We report the calculated change in volume per atom, distance to the site's neighbours and maximum gap near the Fermi level of 11 sulfur-doped crystals. All values come from PBE runs in VASP 6.6.1.

```
crystal    crystal structure                     defect  change in volume (%)  mean distance to neighbours (Å)  max. gap near the Fermi level (eV)
InBr                    Cmcm  S-doped, cell of 24 atoms                  -5.6                            2.877                                0.81
In2IBr                  Amm2  S-doped, cell of 24 atoms                  -3.1                            2.628                                0.90
AlAs             zinc blende  S-doped, cell of 32 atoms                  -0.9                            2.482                                1.37
Y4MgZnSe8              F-43m  S-doped, cell of 28 atoms                  -0.9                            2.689                                0.70
Zr2Fe2AsI                R3m  S-doped, cell of 24 atoms                   0.0                            2.759                                0.34
CsCl               rock salt  S-doped, cell of 32 atoms                   0.3                            3.572                                3.60
NbN                   I4_1md  S-doped, cell of 36 atoms                   2.4                            2.361                                0.27
ZnO              zinc blende  S-doped, cell of 32 atoms                   3.1                            2.270                                0.63
AlGa3O6                   Cm  S-doped, cell of 30 atoms                   4.1                            2.191                                1.46
GaN                 wurtzite  S-doped, cell of 36 atoms                   4.6                            2.301                                1.47
Ge2SiN4               P2_1/m  S-doped, cell of 28 atoms                   6.2                            2.224                                1.72
```

The change in volume per atom spans from -5.6 % for S-doped InBr to 6.2 % for S-doped Ge2SiN4. Crystals with a larger change in volume per atom tend to have a smaller distance to the site's neighbours. S-doped CsCl departs from this trend: its change in volume per atom of 0.3 % exceeds the -3.1 % of S-doped In2IBr, yet its distance to the site's neighbours of 3.572 Å is larger than the 2.628 Å of S-doped In2IBr. For the 3 crystals that contain nitrogen, the change in volume per atom averages 4.4 %, compared with -0.4 % for the rest.